Point defects in crystals that contain zirconium: change in volume per atom, density of states near the Fermi level and substitution energy

This table holds calculated change in volume per atom, density of states near the Fermi level and substitution energy for 15 point defects in crystals that contain zirconium. The calculations used PBEsol as implemented in the unnamed code.

| crystal | crystal structure | defect | change in volume (%) | DOS within 0.4 eV of the Fermi level (states/eV per atom) | substitution energy (eV) |
|---|---|---|---|---|---|
| Zr2CN | R-3m | Si-doped, cell of 32 atoms | 2.90 | 0.289 | 3.1 |
| ZrTi4N5 | C2/m | Mo-doped, cell of 30 atoms | 0.27 | 0.400 | 2.9 |
| ZrTa4C5 | C2/m | Mo-doped, cell of 30 atoms | -0.41 | 0.295 | 1.5 |
| ZrTi3Si8 | Amm2 | Sb-doped, cell of 36 atoms | 2.05 | 0.332 | 1.4 |
| ZrHf2Ti2N5 | C2/m | Nb-doped, cell of 30 atoms | 0.63 | 0.373 | 1.2 |
| ZrHf3Ti2N6 | C2/m | Nb-doped, cell of 24 atoms | 0.82 | 0.353 | 1.2 |
| Zr2HfTiSi4 | Pm | Mo-doped, cell of 32 atoms | -0.49 | 0.367 | 1.2 |
| Zr8C3N5 | Cm | B-doped, cell of 48 atoms | 0.46 | 0.280 | 0.9 |
| ZrTiSi4 | Amm2 | As-doped, cell of 30 atoms | 0.74 | 0.320 | 0.4 |
| ZrTiSi2 | Pmc2_1 | As-doped, cell of 32 atoms | 0.31 | 0.375 | 0.2 |
| ZrTa5C6 | P-3m1 | B-doped, cell of 48 atoms | 0.35 | 0.289 | 0.1 |
| Zr3Nb2Ga3 | P6_3/mcm | Sn-doped, cell of 32 atoms | 1.25 | 0.621 | 0.0 |
| Zr5Al2C3 | R-3m | Hf-doped, cell of 30 atoms | -0.29 | 0.346 | 0.0 |
| ZrTe | WC type | Se-doped, cell of 36 atoms | -0.89 | 0.250 | -0.7 |
| ZrH2 | I4/mmm | N-doped, cell of 48 atoms | 1.90 | 0.278 | -1.2 |

The highest density of states near the Fermi level belongs to Sn-doped Zr3Nb2Ga3, at 0.621 states/eV per atom. The lowest density of states near the Fermi level belongs to Se-doped ZrTe, at 0.250 states/eV per atom. The substitution energy and the density of states near the Fermi level show no consistent connection here. Neutral defects only. The reference for exchanged atoms is the pure elements.